# Crystals that contain titanium and their calculated minimum direct gaps

Listed here are 6 crystals that contain titanium together with their minimum direct gaps, which were computed with RS-DDH using VASP 6.6.1. The geometries were taken from an earlier relaxation with r2SCAN. Unlike the other columns, the mean atomic mass is derived from the formula rather than calculated.

```
crystal	structure	minimum direct gap (eV)	mean atomic mass (u)
TiO2	C2/m	4.78	27
BaTiO3	Amm2	4.44	47
SrTiO3	cubic perovskite	3.85	37
TiO2	Pbca	3.69	27
Ba2HfTiO6	P4/mmm	3.59	60
PbTiO3	cubic perovskite	2.57	61
```

The minimum direct gap and the mean atomic mass tend to move in opposite directions: where the minimum direct gap is larger, the mean atomic mass is mostly lower. BaTiO3 and TiO2 (Pbca) go against this: BaTiO3 has the larger minimum direct gap of the two (4.44 eV against 3.69 eV), yet its mean atomic mass is higher (47 u against 27 u). Of all the crystals in the table, TiO2 (C2/m) shows the largest minimum direct gap (4.78 eV) and PbTiO3 the smallest (2.57 eV).